Table of elastic constant C12, birefringence and refractive index for crystals that contain phosphorus

This entry records elastic constant C12, birefringence and refractive index of 9 crystals that contain phosphorus. The values were calculated with PBEsol, using VASP.

```
crystal,C12 (GPa),"birefringence, extraordinary less ordinary index",long-wavelength refractive index
MgP2O6 (P4_2/mnm),215.3,0.05,1.9
B4PN3 (P-43m),145.5,0.00,2.5
Al3InP4 (P-43m),63.0,0.00,3.0
Li2TaPO6 (R3),54.0,0.04,2.2
ScPO4 (I-4),38.0,0.00,1.5
LaPO4 (I4_1/amd),29.0,0.12,1.8
Ca2PCl (P3m1),22.5,-0.28,2.2
Na3PS4 (I-43m),14.2,0.00,2.1
InPS4 (I-4),4.8,0.07,2.4
```

The elastic constant C12 and the refractive index did not follow each other in any clear way here.